### Shear modulus and density across crystals that contain tungsten

Below are the shear modulus and density of 11 crystals that contain tungsten, all computed with SevenNet-0 using SevenNet 0.13.0.

| crystal | shear modulus (GPa) | density (g/cm³) |
|---|---|---|
| NbWSi2 (Pmc2_1) | 50.5 | 9.19 |
| TiNb2Co8W (P3m1) | 49.6 | 9.86 |
| TiNiWMo (F-43m) | 47.1 | 10.97 |
| TiTaCo9W (P4mm) | 61.8 | 11.07 |
| Nb3W3C2N4 (Cm) | 52.2 | 11.63 |
| ZrHfNb2W2 (Imm2) | 30.5 | 11.67 |
| Hf2V2WMo (C2/m) | 25.8 | 11.75 |
| V2W3C5 (P-6m2) | 117.6 | 11.79 |
| Re2WMo5 (P-4m2) | 79.7 | 13.55 |
| TaNbW2 (Heusler) | 29.7 | 15.59 |
| TaCuW2 (P4mm) | 30.1 | 16.42 |

No clear trend connects density with shear modulus in this table.